For each of 12 sodium-doped crystals, the distance to the site's neighbours, substitution energy and change in volume per atom were calculated using r2SCAN as implemented in the unnamed code, and the results are collected in the following table.

| crystal | crystal structure | defect | mean distance to neighbours (Å) | substitution energy (eV) | change in volume (%) |
|---|---|---|---|---|---|
| CaGa2O4 | spinel | Na-doped, cell of 28 atoms | 2.16 | 4.79 | -0.638 |
| HfTi4N5 | R-3m | Na-doped, cell of 40 atoms | 2.26 | 1.51 | -0.519 |
| Au | fcc | Na-doped, cell of 27 atoms | 2.90 | -0.88 | 0.042 |
| CaAl2O4 | P2_1/m | Na-doped, cell of 28 atoms | 2.48 | 5.13 | 0.074 |
| CuAgHgGeTe4 | I-4 | Na-doped, cell of 40 atoms | 3.00 | -1.11 | 0.195 |
| ZrHfC | Pmn2_1 | Na-doped, cell of 24 atoms | 2.44 | 3.69 | 0.816 |
| InAs | zinc blende | Na-doped, cell of 32 atoms | 2.76 | 1.95 | 0.823 |
| MgSiN2 | Pna2_1 | Na-doped, cell of 32 atoms | 2.29 | 3.58 | 1.646 |
| GaSb | zinc blende | Na-doped, cell of 32 atoms | 2.87 | 1.62 | 1.846 |
| SiC | P6_3mc | Na-doped, cell of 32 atoms | 2.22 | 6.79 | 2.791 |
| Ta2O5 | C2/c | Na-doped, cell of 28 atoms | 2.25 | 13.37 | 3.933 |
| SnS2 | Fd-3m | Na-doped, cell of 24 atoms | 3.02 | 1.56 | 4.447 |

There is a general tendency for the distance to the site's neighbours to decrease as the substitution energy increases. Na-doped CaAl2O4 and Na-doped HfTi4N5 depart from this trend: Na-doped CaAl2O4 has the higher substitution energy (5.13 eV against 1.51 eV), yet its distance to the site's neighbours is larger (2.48 Å against 2.26 Å). Another such case involves Na-doped Ta2O5 and Na-doped CaGa2O4. Here Na-doped Ta2O5 has the higher substitution energy (13.37 eV versus 4.79 eV), whereas its distance to the site's neighbours (2.25 Å) is larger than that of Na-doped CaGa2O4 (2.16 Å). A mean distance to the site's neighbours of 2.30 Å is found for the 3 crystals that contain oxygen, and a mean of 2.64 Å for all others. Na-doped SnS2 shows the largest distance to the site's neighbours of all entries, 3.02 Å. At the other end of the range lies Na-doped CaGa2O4, with 2.16 Å.

Only neutral defects were treated, with the pure elements taken as the source and sink of exchanged atoms.